Point defects in crystals that contain cadmium compared by change in volume per atom, density of states near the Fermi level and distance to the site's neighbours

Below are 7 point defects in crystals that contain cadmium with their change in volume per atom, density of states near the Fermi level and distance to the site's neighbours, each calculated with PBEsol using VASP 6.6.1.

```
crystal   crystal structure                      defect  change in volume (%)  DOS within 0.4 eV of the Fermi level (states/eV per atom)  mean distance to neighbours (Å)
TiCd                 P4/nmm                    12.5% Pb                  2.58                                                        0.7                           3.0543
Cd                      hcp                    6.25% Li                 -1.35                                                        0.3                           3.0294
LiCd                   R-3m                    6.25% In                  0.80                                                        0.3                           3.0022
Cd4TeSe3             P4/mmm  Bi-doped, cell of 32 atoms                  0.49                                                        0.3                           2.9419
Cd3Ni            Cu3Au type                    8.33% Au                 -1.08                                                        0.5                           2.8707
CaCd3O4              P4/mmm                    16.7% Sb                  4.46                                                        0.1                           2.3708
CdO               rock salt   Y-doped, cell of 32 atoms                  1.24                                                        0.0                           2.2928
```

The distance to the site's neighbours ranges from 2.2928 Å for Y-doped CdO to 3.0543 Å for TiCd with 12.5% Pb. Where the distance to the site's neighbours is larger, the density of states near the Fermi level is mostly higher as well. Compare Cd with 6.25% Li and Cd3Ni with 8.33% Au: the distance to the site's neighbours is 3.0294 Å against 2.8707 Å, the density of states near the Fermi level 0.3 states/eV per atom against 0.5 states/eV per atom, so Cd with 6.25% Li combines a larger distance to the site's neighbours with a density of states near the Fermi level that is lower. TiCd with 12.5% Pb and Cd with 6.25% Li have nearly the same distance to the site's neighbours (3.0543 Å and 3.0294 Å) but clearly different density of states near the Fermi level: 0.7 states/eV per atom against 0.3 states/eV per atom.